For 17 crystals of space group P4/mmm, the table gives the bulk modulus, mean nearest-neighbour distance and elastic constant C44. The values come from calculations with PET-OMat-S+D3(BJ), carried out in UPET.

| crystal | bulk modulus (GPa) | mean nearest-neighbour distance (Å) | C44 (GPa) |
|---|---|---|---|
| RbKIBr | 13.2 | 3.469 | 3 |
| CsRbSn2I6 | 17.6 | 3.345 | 4 |
| CsRbCa2I6 | 17.2 | 3.299 | 6 |
| CsNaPb2Br6 | 19.2 | 3.215 | 4 |
| CsNaPb2Cl6 | 20.2 | 3.077 | 6 |
| K2CuCl4 | 14.9 | 2.544 | 8 |
| YScN2 | 174.6 | 2.340 | 137 |
| ScInN2 | 185.2 | 2.285 | 121 |
| BaSrZr2O6 | 155.9 | 2.261 | 77 |
| BaZr2PbO6 | 158.0 | 2.260 | 72 |
| BaCaZr2O6 | 157.1 | 2.237 | 55 |
| YSc5N6 | 192.3 | 2.219 | 151 |
| ScAl2InN4 | 208.7 | 2.140 | 171 |
| Sc2AlGaN4 | 209.4 | 2.131 | 158 |
| Sc2AlInN4 | 190.2 | 2.102 | 137 |
| YSc2AlN4 | 187.4 | 2.092 | 143 |
| Al2GaInN4 | 198.1 | 2.042 | 173 |

On the whole, the crystals with the higher elastic constant C44 are also those with the higher bulk modulus. Compare K2CuCl4 with CsNaPb2Br6. The elastic constant C44 is 8 GPa for K2CuCl4 and 4 GPa for CsNaPb2Br6. The bulk modulus, however, is 14.9 GPa for K2CuCl4 and 19.2 GPa for CsNaPb2Br6, so it is lower for K2CuCl4.

The comparison of Al2GaInN4 and Sc2AlGaN4 likewise runs against the tendency. Al2GaInN4 has an elastic constant C44 of 173 GPa, which is higher than the 158 GPa of Sc2AlGaN4. Its bulk modulus of 198.1 GPa is nevertheless lower than the 209.4 GPa of Sc2AlGaN4. For the 8 crystals that contain nitrogen, the mean elastic constant C44 is 149 GPa. It is 26 GPa for all other crystals. The elastic constant C44 is highest for Al2GaInN4 (173 GPa). It is lowest for RbKIBr (3 GPa).